For each of 16 crystals of space group P4/mmm, the table gives maximum zone-centre phonon frequency without LO shift, density and volume per atom. The values come from calculations with SevenNet-l3i5, carried out in SevenNet.

```
crystal     max. phonon at Γ, no LO shift (cm⁻¹)  density (g/cm³)  volume per atom (Å³)
NaInO                                      294.0              5.2                  16.5
VCrN2                                      511.7              6.2                   8.8
TiAlCo2                                    293.8              6.4                  12.5
Y2Sc5GaN8                                  634.7              5.0                  12.2
Sr3Zr2PbO9                                 733.1              5.8                  15.1
NbInPb2O6                                  726.8              8.3                  14.4
Sr2YNbO6                                   789.0              5.0                  15.2
ScTaSn2O6                                  740.2              6.8                  13.6
Co2NiCu3                                   323.1              8.9                  11.4
LaSiB12                                   1236.2              3.4                  10.3
ZnCdSn2O4                                  251.8              6.9                  14.4
TaGaSn2O6                                  727.6              7.6                  12.8
Ba2NbRuO6                                  659.8              6.8                  13.9
Sr3Fe2CoO6                                 413.6              5.1                  14.3
ZrNbGe2O6                                  742.4              5.1                  13.9
CaCuS2                                     256.2              3.5                  20.1
```

The highest density in the table belongs to Co2NiCu3 (8.9 g/cm³), the lowest density to LaSiB12 (3.4 g/cm³). Between density and maximum zone-centre phonon frequency without LO shift there is no evident correlation here.